### Tabulated formation energy and band gap of crystals that contain lutetium

The table below lists the formation energy and band gap of 18 crystals that contain lutetium, calculated with HSE06 in VASP. Unlike the other columns, the mean atomic mass is obtained from the formula rather than from the calculations.

```
crystal            structure  formation energy (eV/atom)  band gap (eV)  mean atomic mass (u)
Lu3Si5N9O               Pbcm                       −1.68            4.1                    45
Ca2LuRuO6               C2/m                       −2.57            2.1                    45
LaLuAl2O6             P4/mmm                       −3.38            4.7                    46
LaLuAl2O6              P-3m1                       −3.29            5.0                    46
LuVO4                 I4_1/a                       −3.10            4.3                    48
Sr2LuFeO6              Fm-3m                       −2.47            1.8                    50
LuAl2BiO6             P4/mmm                       −2.66            4.3                    53
LuNbO4                I4_1/a                       −3.31            5.5                    55
LuMgNO                P4/mmm                       −2.25            2.1                    57
LuGaO3      cubic perovskite                       −2.48            4.6                    59
Ba2LuRuO6              Fm-3m                       −2.60            2.1                    65
LaLu3Y2O9                 Cm                       −3.65            5.4                    66
Lu2NiO4               I4/mmm                       −2.79            2.9                    68
LaLuO3                  Pnma                       −3.66            6.4                    72
LaLuS3                  Pnma                       −2.35            3.4                    82
Lu2GeTe                I-42d                       −0.71            1.0                   138
Lu4GeSnTe2               I-4                       −0.64            0.8                   143
Lu2SnTe                I-42d                       −0.57            0.8                   149
```

With −0.57 eV/atom, the formation energy of Lu2SnTe is the highest in the table. That of LaLuO3, −3.66 eV/atom, is the lowest. The table shows a tendency for the formation energy to be lower in crystals whose band gap is larger. One counterexample is Lu3Si5N9O, whose band gap of 4.1 eV is larger than that of Ca2LuRuO6 (2.1 eV). Its formation energy of −1.68 eV/atom is nevertheless higher than the −2.57 eV/atom found for Ca2LuRuO6. The mean formation energy is −0.64 eV/atom among the 3 crystals that contain tellurium and −2.82 eV/atom among the others.